We calculated outward shift of the neighbours and maximum shift of a host atom for 11 point defects in crystals that contain germanium. The method was PET-OMat-S. The program was UPET 0.3.1. The results are listed below.

| crystal | crystal structure | defect | mean outward shift of neighbours (Å) | max. shift of a host atom (Å) |
|---|---|---|---|---|
| Si5Ge4Sn3C4 | P3m1 | Sn vacancy (next to 3 C), cell of 47 atoms | −0.17 | 2.58 |
| Si3Ge2 | R3m | Ge vacancy (site 1 of 4), cell of 39 atoms | −0.26 | 0.48 |
| Si3Ge7 | R3m | Si vacancy (site 1 of 3), cell of 29 atoms | −0.23 | 0.44 |
| SiGeN2O | Cm | Si vacancy, −2.25% biaxial strain in the (100) plane, cell of 29 atoms | 0.02 | 0.43 |
| SiGeSn2O8 | I-4 | Si-on-Sn antisite (4-fold site), cell of 24 atoms | −0.25 | 0.37 |
| Si5GeC4 | Imm2 | C vacancy (site 2 of 2), cell of 29 atoms | −0.08 | 0.34 |
| Si4Ge5Sn | R3m | Si vacancy (site 2 of 4), cell of 29 atoms | −0.15 | 0.28 |
| Si4Ge3Sn | Cm | Sn-on-Si antisite (next to 2 Ge and 2 Si), cell of 32 atoms | 0.18 | 0.19 |
| Si5GeN8 | I-4 | N vacancy (next to 3 Si), cell of 27 atoms | −0.01 | 0.08 |
| Li2AuGe | F-43m | Li-on-Au antisite, cell of 32 atoms | 0.00 | 0.04 |
| W2MoSi5Ge | I4mm | Mo-on-Si antisite (site 3 of 5), cell of 36 atoms | 0.03 | 0.04 |

A larger maximum shift of a host atom tends to go with a smaller outward shift of the neighbours. The Si vacancy in SiGeN2O and the Si vacancy in Si4Ge5Sn are one exception to this. The maximum shift of a host atom of the Si vacancy in SiGeN2O is larger (0.43 Å against 0.28 Å). Its outward shift of the neighbours is larger (0.02 Å against −0.15 Å). The tendency also fails for the Sn-on-Si antisite in Si4Ge3Sn and the Li-on-Au antisite in Li2AuGe. The Sn-on-Si antisite in Si4Ge3Sn has the larger maximum shift of a host atom of the two, with 0.19 Å compared to 0.04 Å. Its outward shift of the neighbours of 0.18 Å is nevertheless larger than the 0.00 Å of the Li-on-Au antisite in Li2AuGe.